Volume per atom and formation energy for crystals that contain vanadium

Below you will find 13 crystals that contain vanadium. Their volume per atom and formation energy were computed with PBE in VASP. The mean atomic mass in the table is not a calculated result. It follows directly from the formula.

```
crystal      structure  volume per atom (Å³)  formation energy (eV/atom)  mean atomic mass (u)
Cs4VInP4          I222                  36.0                       -0.44                 82.13
Sm3V2Se6S2        R-3c                  24.6                       -1.57                 83.92
Zr6Hf3V4Co    P6_3/mmc                  19.3                       -0.04                 96.11
HfV6In6           Cmmm                  18.6                        0.11                 90.24
ScVGe2          Pmn2_1                  16.8                       -0.44                 60.29
TbV6Ge6         P6/mmm                  15.6                       -0.44                 69.26
TiVW2Si4          Pmm2                  14.6                       -0.22                 72.35
Y2VAlO7             Cm                  14.4                       -3.13                 33.43
V3Co4MoSi4       P-43m                  13.5                       -0.48                 49.74
VNi4As2       P4_2/mnm                  12.9                       -0.21                 62.22
V2Cr2Fe2Si5       Ibam                  12.0                       -0.44                 41.64
ErVB4             Pbam                   9.9                       -0.73                 43.57
Ti2VMoN4            Cm                   9.6                       -1.19                 37.33
```

Among these crystals, Cs4VInP4 has the largest volume per atom (36.0 Å³) and Ti2VMoN4 the smallest (9.6 Å³). On the whole, a higher mean atomic mass goes with a larger volume per atom in this table. Expect some exceptions. Not every pair follows this. For ErVB4 the mean atomic mass is 43.57 u and the volume per atom is 9.9 Å³. For Y2VAlO7 they are 33.43 u and 14.4 Å³. So the higher mean atomic mass here comes with the smaller volume per atom.